This table lists mean nearest-neighbour distance, ionisation energy and minimum direct gap for 11 films with (001) faces that contain oxygen, all calculated with r2SCAN in VASP.

| crystal | crystal structure | film | mean nearest-neighbour distance (Å) | ionisation energy (eV) | minimum direct gap (eV) |
|---|---|---|---|---|---|
| SiGeO4(001) | P-42_1m | 5.6 Å | 1.6838 | 8.38 | 3.904 |
| TiO2(001) | Pbcn | 4.9 Å | 1.8089 | 7.26 | 2.827 |
| GeSnO4(001) | I4_1/a | 10.7 Å | 1.8552 | 8.19 | 1.990 |
| CaMoO4(001) | I4_1/a | 8.5 Å | 1.8771 | 7.75 | 3.757 |
| HfMoN2O2(001) | C2/m | 13.0 Å | 1.8788 | 7.30 | 1.569 |
| NbInO4(001) | P2/c | 10.3 Å | 1.9346 | 7.04 | 3.154 |
| SnO2(001) | Pbcn | 13.1 Å | 2.0241 | 7.54 | 1.086 |
| BaTeO3(001) | P2_1/m | 20.3 Å | 2.0468 | 5.31 | 3.112 |
| PbO2(001) | rutile | 8.5 Å | 2.1015 | 6.76 | 0.177 |
| Ag4WO4(001) | I4/mmm | 4.8 Å | 2.1059 | 5.36 | 1.637 |
| BaO(001) | rock salt | 8.2 Å | 2.6898 | 3.19 | 2.563 |

BaO(001) has the largest mean nearest-neighbour distance here, 2.6898 Å. At the other end is SiGeO4(001), with 1.6838 Å. Mean nearest-neighbour distance and ionisation energy mostly pull in opposite directions in this table. One exception is CaMoO4(001) against TiO2(001): CaMoO4(001) has the larger mean nearest-neighbour distance (1.8771 Å versus 1.8089 Å), but its ionisation energy is higher, 7.75 eV versus 7.26 eV. The mean nearest-neighbour distance of SnO2(001) is 2.0241 Å, that of BaTeO3(001) is 2.0468 Å, so hardly any difference. Their ionisation energy, though, is 7.54 eV versus 5.31 eV.